## Crystals of space group P4/mmm that contain sulfur and their calculated density, formation energy and volume per atom

We consider 14 crystals of space group P4/mmm that contain sulfur. Their density, formation energy and volume per atom were calculated at the PET-MAD-S 1.6 level with UPET 0.3.1 and are listed in the table.

```
crystal       density (g/cm³)  formation energy (eV/atom)  volume per atom (Å³)
SrMgS2                    3.1                       −1.91                23.236
BaTi2PbS6                 4.8                       −1.49                21.976
MgCdS2                    4.4                       −1.21                19.127
MgZnS2                    3.8                       −1.20                16.949
CaSn3Se2S2                5.0                       −0.89                25.867
MgHgS2                    6.1                       −0.85                19.697
MgSn3Pb2S6                5.6                       −0.69                24.575
CdSnS2                    5.5                       −0.55                22.370
CdPb3Te2S2                7.4                       −0.51                29.504
GaInS2                    5.1                       −0.50                20.191
Sn2Pb2TeSe2S              6.9                       −0.48                29.312
Sn6TeSe2S3                5.6                       −0.36                27.086
Ge2TeS                    5.4                        0.00                23.596
Zn4Bi2S                   6.9                        0.18                24.487
```

A higher density is mostly accompanied by a higher formation energy in this set, though not in every case. MgHgS2 runs against this trend. Its density is higher than that of GaInS2 (6.1 g/cm³ against 5.1 g/cm³), yet its formation energy is lower (−0.85 eV/atom against −0.50 eV/atom). Of all entries, CdPb3Te2S2 shows the highest density and SrMgS2 the lowest, at 7.4 g/cm³ and 3.1 g/cm³ respectively.